Table of density and volume per atom, calculated with PBE in VASP 6.6.1, covering 9 crystals that contain cadmium. Unlike the other columns, the mean atomic mass follows from the formula alone.

| crystal | structure | mean atomic mass (u) | density (g/cm³) | volume per atom (Å³) |
|---|---|---|---|---|
| Cd8H | Fm-3m | 100.0 | 7.9 | 20.94 |
| CdNiSe3 | cubic perovskite | 81.6 | 6.2 | 21.70 |
| TiCdTe3 | cubic perovskite | 108.6 | 5.7 | 31.37 |
| RbCd2 | cubic Laves | 103.4 | 5.0 | 34.37 |
| Cd3Cl2 | R-3c | 81.6 | 4.5 | 30.09 |
| KCd2P2 | I4/mmm | 65.2 | 4.5 | 24.27 |
| Ca2CdN2 | P-3m1 | 44.1 | 4.4 | 16.78 |
| Be3CdSe | Pm-3m | 43.7 | 4.2 | 17.14 |
| Cd2S | P4mm | 85.6 | 4.2 | 34.13 |

Of all entries, RbCd2 shows the largest volume per atom (34.37 Å³) and Ca2CdN2 the smallest (16.78 Å³). There is a general tendency here for a higher mean atomic mass to go with a larger volume per atom. The trend fails for Cd8H and Cd3Cl2. Although the mean atomic mass of Cd8H is higher (100.0 u, against 81.6 u), its volume per atom is smaller, at 20.94 Å³ against 30.09 Å³.